# Crystals of space group Cm: band gap and density

Below you'll find the band gap and density of 9 crystals of space group Cm. Everything was calculated in the unnamed code at the PBEsol level. The mean atomic mass follows directly from the chemical formula, so no calculation was needed for it.

```
crystal        mean atomic mass (u)  band gap (eV)  density (g/cm³)
Sc2AlBN4                         23            2.2            3.463
Zn4Se3S                          66            1.4            5.110
SnGeSiC                          58            0.0            5.415
ScZnAu6                         162            0.0           15.816
Cs4ZrHfIBr11                    100            2.4            4.666
WMoN2                            77            0.0           12.912
GaBP2                            36            0.8            3.862
AlGa4SbP4                        55            0.6            4.230
Al2GaInSb2AsP                    73            0.6            4.636
```

With density at 4.666 g/cm³ and 4.636 g/cm³, Cs4ZrHfIBr11 and Al2GaInSb2AsP are practically twins there, but not in band gap, where they have 2.4 eV and 0.6 eV. Crystals with a higher density mostly have a smaller band gap. One exception is Cs4ZrHfIBr11 against GaBP2: Cs4ZrHfIBr11 has the higher density (4.666 g/cm³ versus 3.862 g/cm³), but its band gap is larger, 2.4 eV versus 0.8 eV.